The table lists 9 crystals of three elements with their volume per atom and density, calculated with PBE+D3(BJ) in CP2K.

```
crystal                     volume per atom (Å³)  density (g/cm³)
Li2GeO3 (Cmc2_1)                          10.617             3.51
SnSiO3 (Cm)                               13.205             4.90
SrZn2N2 (P-3m1)                           13.466             6.08
NaAgCl2 (R-3m)                            21.528             3.89
Al2AsP (P-4m2)                            21.541             3.08
GaInTe3 (P6_3/mmc)                        32.129             5.86
AuBiBr4 (Cmmm)                            32.631             6.15
CsCdBr3 (cubic perovskite)                34.203             4.71
Cs6AsP (P-6m2)                            48.140             3.89
```

The density ranges from 3.08 g/cm³ for Al2AsP to 6.15 g/cm³ for AuBiBr4. The volume per atom does not follow the density in any clear way here. In g/cm³, density is 1.6605 times the mean atomic mass in u divided by the volume per atom in Å³. Although the density of SrZn2N2 (6.08 g/cm³) is close to that of AuBiBr4 (6.15 g/cm³), their volumes per atom differ clearly: 13.466 Å³ against 32.631 Å³.